Listed here are 6 crystals that contain bismuth together with their mean nearest-neighbour distance, Fermi velocity and density. The values were computed with LAK in VASP.

| crystal | structure | mean nearest-neighbour distance (Å) | mean Fermi velocity (×10⁵ m/s) | density (g/cm³) |
|---|---|---|---|---|
| InBiN2 | P4/mmm | 2.4826 | 6.9 | 9.463 |
| Pd2SnBi | P-6m2 | 2.8489 | 8.4 | 9.654 |
| Pd2BiSb | P-6m2 | 2.8693 | 8.9 | 9.582 |
| BiSe | rock salt | 3.1361 | 9.3 | 7.751 |
| BiTe | rock salt | 3.3145 | 11.7 | 7.675 |
| LiBi | P4/mmm | 3.2660 | 13.0 | 6.990 |

The highest Fermi velocity in the table is that of LiBi, at 13.0 ×10⁵ m/s, and the lowest is that of InBiN2, at 6.9 ×10⁵ m/s. The data show that a larger mean nearest-neighbour distance is usually found alongside a higher Fermi velocity. Compared with BiTe, LiBi has a higher Fermi velocity, 13.0 ×10⁵ m/s against 11.7 ×10⁵ m/s. Its mean nearest-neighbour distance, however, is smaller: 3.2660 Å against 3.3145 Å.